The following 10 crystals of space group P-43m were calculated with TPSS. The program was VASP. The table shows their mean nearest-neighbour distance, band gap and density. The mean atomic mass is not a result of the calculations. It follows directly from the formula.

| crystal | mean nearest-neighbour distance (Å) | band gap (eV) | density (g/cm³) | mean atomic mass (u) |
|---|---|---|---|---|
| Zn4TeSe3 | 2.5104 | 1.18 | 5.25 | 78.3 |
| Cu3AsSe4 | 2.4137 | 0.00 | 5.48 | 72.7 |
| Mg4HfN4 | 2.1127 | 2.31 | 4.65 | 36.9 |
| GaB3As4 | 2.1656 | 0.49 | 5.19 | 50.2 |
| SiSn3C4 | 2.0274 | 1.51 | 6.12 | 54.0 |
| GaAl3As4 | 2.4707 | 1.20 | 4.02 | 56.3 |
| Mg4ZrN4 | 2.1138 | 2.45 | 3.38 | 27.2 |
| Si7Sn | 2.4054 | 0.23 | 2.99 | 39.4 |
| Zn3CdS4 | 2.3859 | 1.89 | 4.24 | 54.6 |
| In4Sb3N | 2.4884 | 0.00 | 5.86 | 104.8 |

Among these crystals, the mean nearest-neighbour distance of Zn4TeSe3 is largest, namely 2.5104 Å. That of SiSn3C4 is smallest, namely 2.0274 Å. The mean atomic mass and the mean nearest-neighbour distance tend to rise together. Where the mean atomic mass is higher, the mean nearest-neighbour distance is mostly larger too. Compare SiSn3C4 and Mg4ZrN4. The mean atomic mass of SiSn3C4 is higher, at 54.0 u against 27.2 u. Yet its mean nearest-neighbour distance is smaller: 2.0274 Å against 2.1138 Å.